Below are 15 films that contain zinc. For each, ionisation energy, electron affinity and minimum direct gap were computed with HSE06 in VASP. All crystal structures had been relaxed with PBEsol before these calculations.

| crystal | crystal structure | film | ionisation energy (eV) | electron affinity (eV) | minimum direct gap (eV) |
|---|---|---|---|---|---|
| RbKZn2P2(11-20) | – | 8 Å, Rb at the surface | 3.8 | 1.804 | 2.04 |
| Mg3ZnO4(010) | C2/m | 7.5 Å | 5.6 | 2.779 | 2.81 |
| ZnTe(110) | zinc blende | 12.9 Å | 5.7 | 3.023 | 2.63 |
| ZnBe3Cd2Te3Se3(10-10) | P31m | 6.1 Å | 6.1 | 3.223 | 2.98 |
| Zn3TeSe2(10-10) | – | 10 Å, Te at the surface | 5.3 | 3.230 | 2.09 |
| ZnCdTe2(110) | I-42d | 8.9 Å | 5.7 | 3.245 | 2.48 |
| ZnCd2SeS2(100) | Imm2 | 4.1 Å | 6.5 | 3.276 | 3.21 |
| MgZn2CdS4(11-20) | P3m1 | 9.8 Å | 6.9 | 3.278 | 3.57 |
| Ca6Zn4S5F10(11-20) | – | 10 Å, Zn at the surface | 7.1 | 3.330 | 3.84 |
| ZnCd2Te3(11-20) | P3m1 | 9.0 Å | 5.8 | 3.369 | 2.39 |
| Zn2NCl(100) | Pna2_1 | 9.1 Å | 6.4 | 3.382 | 3.15 |
| CdZnS2(11-20) | R3m | 9.8 Å | 6.7 | 3.645 | 3.07 |
| Mg4ZnO5(100) | – | 9 Å, Mg at the surface | 5.2 | 4.037 | 1.22 |
| ZnSnAs2(110) | I-42d | 8.3 Å | 5.2 | 4.211 | 1.46 |
| Zn3Hg3Se4S2(100) | – | 11 Å, S at the surface | 6.2 | 4.365 | 1.86 |

The minimum direct gap of Ca6Zn4S5F10(11-20) is the largest here, at 3.84 eV. That of Mg4ZnO5(100) is the smallest, at 1.22 eV. Sort the rows by ionisation energy, and the minimum direct gap mostly rises along with it. One exception is Zn3Hg3Se4S2(100). Its ionisation energy is higher than that of Mg3ZnO4(010), 6.2 eV against 5.6 eV. Yet its minimum direct gap is smaller, 1.86 eV against 2.81 eV. The ionisation energy of ZnBe3Cd2Te3Se3(10-10) is 6.1 eV, that of Zn3Hg3Se4S2(100) is 6.2 eV, nearly the same. The minimum direct gap is 2.98 eV for ZnBe3Cd2Te3Se3(10-10) but 1.86 eV for Zn3Hg3Se4S2(100).